The table lists phonon-limited resistivity at 300 K, electron mean free path at 300 K, electron–phonon coupling constant and lattice parameter a for 6 crystals of space group Fm-3m that contain oxygen. All values were calculated at the r2SCAN level with the unnamed code.

| crystal | resistivity from phonons at 300 K (μΩ cm) | electron mean free path at 300 K (nm) | electron–phonon coupling λ | a (Å) |
|---|---|---|---|---|
| Sc6Ga2O | 79.43 | 2.21 | 0.614 | 8.7407 |
| Sc6Al2O | 63.45 | 2.41 | 0.574 | 8.8284 |
| Y6Al2O | 63.49 | 3.25 | 0.558 | 9.5652 |
| K2NbRuO6 | 22.85 | 6.99 | 0.214 | 7.8591 |
| K2ZrRuO6 | 16.01 | 10.18 | 0.163 | 7.9950 |
| Ba2ZrTaO6 | 16.18 | 14.04 | 0.202 | 8.2974 |

Of all entries, Y6Al2O has the largest lattice parameter a, 9.5652 Å. K2NbRuO6 has the smallest one, 7.8591 Å. A larger lattice parameter a mostly goes with a higher phonon-limited resistivity at 300 K here. An example against the trend: Sc6Al2O has a lattice parameter a of 8.8284 Å, Sc6Ga2O one of 8.7407 Å. The phonon-limited resistivity at 300 K of Sc6Al2O is 63.45 μΩ cm, which is lower than 79.43 μΩ cm for Sc6Ga2O.